# Defect formation energy, maximum shift of a host atom and gap between filled and empty levels of point defects in crystals that contain oxygen

Computed with r2SCAN (VASP): defect formation energy, maximum shift of a host atom and gap between filled and empty levels for 7 point defects in crystals that contain oxygen.

\begin{tabular}{lrrrrr}
\hline
crystal & crystal structure & defect & defect formation energy (eV) & max. shift of a host atom (Å) & gap between filled and empty levels (eV) \\
\hline
LaGaO3 & R-3c & La-on-Ga antisite, cell of 30 atoms & 0.1 & 0.66 & 4.2 \\
IrO2 & – & O vacancy, sheet, cell of 35 atoms & 2.5 & 0.18 & 0.0 \\
NiO & P4\_2/mmc & O vacancy, cell of 31 atoms & 4.0 & 0.12 & 0.0 \\
Mg2SiGeO6 & Cm & Mg vacancy (6-fold site), cell of 29 atoms & 5.8 & 1.45 & 1.2 \\
LaTaO4 & P2\_1/c & O vacancy (site 1 of 4), cell of 23 atoms & 6.5 & 0.15 & 0.8 \\
Ba2BiSbCl2O4 & Amm2 & Ba vacancy (site 1 of 2), cell of 29 atoms & 8.7 & 0.86 & 1.7 \\
Mg3Zn2CdO6 & P3m1 & Mg vacancy (site 2 of 3), cell of 35 atoms & 9.3 & 0.36 & 0.0 \\
\hline
\end{tabular}

Crystals with a larger maximum shift of a host atom mostly have a larger gap between filled and empty levels too. An exception: the Mg vacancy in Mg2SiGeO6 has a larger maximum shift of a host atom than the La-on-Ga antisite in LaGaO3 (1.45 Å, 0.66 Å), and still its gap between filled and empty levels is smaller (1.2 eV, 4.2 eV). All defects are in the neutral state, with energies referenced to the pure elements as the source and sink of atoms.